Crystals with the spinel structure that contain oxygen: band gap and maximum atomic spin moment

The table lists the band gap and maximum atomic spin moment of 6 crystals with the spinel structure that contain oxygen, calculated with revTPSS in VASP. The geometries come from an earlier relaxation with PBEsol. The column of mean atomic mass is derived from the formula and is not a result of the calculations.

```
crystal  band gap (eV)  mean atomic mass (u)  max. spin moment of an atom (μB)
Cr2CuO4           0.00                 33.08                             2.627
ZnNi2O4           0.00                 35.25                             0.832
Ni2CuO4           0.00                 34.99                             0.539
Cr2CoO4           1.12                 32.42                             2.747
GeNi2O4           1.13                 36.29                             1.585
MnCr2O4           1.28                 31.85                             4.273
```

Crystals with a larger band gap mostly have a larger maximum atomic spin moment as well. GeNi2O4 and Cr2CuO4 run against this tendency. GeNi2O4 has the larger band gap, 1.13 eV against 0.00 eV, but its maximum atomic spin moment, 1.585 μB, is smaller than the 2.627 μB of Cr2CuO4.